# Results for point defects in crystals that contain hafnium: distance to the site's neighbours and change in volume per atom

For 13 point defects in crystals that contain hafnium, the distance to the site's neighbours and change in volume per atom were computed at the MACE-MPA-0 level with MACE. The table gives the results.

```
crystal     crystal structure                      defect  mean distance to neighbours (Å)  change in volume (%)
Ba3Hf2SnO9             P4/mmm   Y-doped, cell of 30 atoms                            2.859                  −0.9
Zr3HfO8                  Pmm2  Ta-doped, cell of 24 atoms                            1.934                  −0.7
LaHf2AgO6              Pmn2_1   N-doped, cell of 40 atoms                            2.084                  −0.1
Hf2PN                    R-3m                     14.3% C                            2.280                   0.2
HfSiC2                 P6_3mc                     6.25% N                            1.993                   0.4
MgHfSi2O7                  C2  Al-doped, cell of 33 atoms                            1.785                   0.4
HfTiSbP                P6_3mc  Cl-doped, cell of 32 atoms                            2.640                   0.4
ZrHfTiN3                 Imm2   O-doped, cell of 30 atoms                            2.352                   0.4
ZrHf3N4                  Pmmm                     12.5% C                            2.261                   0.6
Hf2Nb3WN6                P3m1  Zr-doped, cell of 48 atoms                            2.229                   0.9
HfWO5                    Pmm2                       10% N                            1.987                   1.4
HfTiO4                   Pmma  Nb-doped, cell of 24 atoms                            2.040                   2.1
Hf2Ti3C2N3             I4/mmm                       25% P                            2.326                   4.8
```

The change in volume per atom and the distance to the site's neighbours show no clear relation in this table.